## Crystals of space group P4/mmm: product of resistivity and mean free path and phonon-limited resistivity at 300 K

The table covers 13 crystals of space group P4/mmm. Its columns give the product of resistivity and mean free path and phonon-limited resistivity at 300 K, as calculated with PBEsol in the unnamed code.

\begin{tabular}{lrr}
\hline
crystal & resistivity × mean free path (×10⁻¹⁶ Ω m²) & resistivity from phonons at 300 K (μΩ cm) \\
\hline
TaW & 7.031 & 9.2 \\
Al2Ru & 10.211 & 7.7 \\
Al3Ni2Pt & 8.514 & 11.5 \\
V3W & 4.308 & 14.6 \\
TaCo2Cu & 35.319 & 10.1 \\
TaAl3Ni2 & 12.718 & 14.1 \\
TiMoGe4 & 15.023 & 20.4 \\
NbW3 & 9.029 & 3.9 \\
Zr2TiAl & 8.863 & 51.5 \\
CuPt & 6.581 & 6.8 \\
CoW & 7.673 & 7.4 \\
AlGaCo2 & 15.404 & 5.6 \\
In2Pd & 10.410 & 10.9 \\
\hline
\end{tabular}

Of the crystals in the table, TaCo2Cu has the largest product of resistivity and mean free path, at 35.319 ×10⁻¹⁶ Ω m². V3W has the smallest, at 4.308 ×10⁻¹⁶ Ω m². The product of resistivity and mean free path does not follow the phonon-limited resistivity at 300 K in any clear way here. Averaged over the 3 crystals that contain cobalt, the product of resistivity and mean free path is 19.465 ×10⁻¹⁶ Ω m². Averaged over the others, it is 9.269 ×10⁻¹⁶ Ω m².